## Computed volume per atom and density for a set of crystals that contain silicon

Calculations with r2SCAN in GPAW 26.7.0 gave the volume per atom and density of 15 crystals that contain silicon, which the table reports. The column of mean atomic mass is derived from the formula alone.

| crystal | structure | volume per atom (Å³) | density (g/cm³) | mean atomic mass (u) |
|---|---|---|---|---|
| SiPb3 | P-4m2 | 35.444 | 7.61 | 162 |
| Ta10Si3Ge3 | Fmm2 | 16.229 | 13.50 | 132 |
| SiGe2Pb | P-4m2 | 25.968 | 6.08 | 95 |
| NiPtSi | half-Heusler | 14.450 | 10.80 | 94 |
| Cd2Si | antifluorite | 21.961 | 6.37 | 84 |
| TiNbW2Si4 | Pmm2 | 15.159 | 8.50 | 78 |
| HfTa2SiC4 | P3m1 | 13.613 | 9.40 | 77 |
| W3MoSi7Ge | Amm2 | 13.665 | 9.28 | 76 |
| Ni2PtRuSi4 | Pm | 13.234 | 8.25 | 66 |
| Si2Ge5C | P-42m | 19.165 | 4.67 | 54 |
| Si3GeSnC | Cm | 18.974 | 4.20 | 48 |
| Si3Ge2C | Cmc2_1 | 16.871 | 3.96 | 40 |
| Si3GeN4O2 | P1 | 12.385 | 3.28 | 24 |
| Si5C3 | Pm | 12.762 | 2.87 | 22 |
| Na2MgSiO4 | Pc | 12.701 | 2.65 | 20 |

The mean atomic mass and the density tend to rise together: where the mean atomic mass is higher, the density is mostly higher as well. Compared with W3MoSi7Ge, SiGe2Pb has a higher mean atomic mass (95 u against 76 u) but a density that is lower (6.08 g/cm³ against 9.28 g/cm³). This pair runs against the tendency.

Density equals mean atomic mass over volume per atom. For SiGe2Pb the volume per atom is 25.968 Å³, for W3MoSi7Ge it is 13.665 Å³. The extra room taken by the atoms of SiGe2Pb makes it less dense than W3MoSi7Ge despite their greater mass. A further exception concerns SiPb3 and HfTa2SiC4: SiPb3 has the higher mean atomic mass (162 u against 77 u), yet its density is lower (7.61 g/cm³ against 9.40 g/cm³). SiPb3 has the heavier atoms, yet it is less dense than HfTa2SiC4. Its atoms take up more room, 35.444 Å³ per atom against 13.613 Å³. Since density is mean atomic mass divided by volume per atom, this accounts for the difference. The density ranges from 2.65 g/cm³ for Na2MgSiO4 to 13.50 g/cm³ for Ta10Si3Ge3.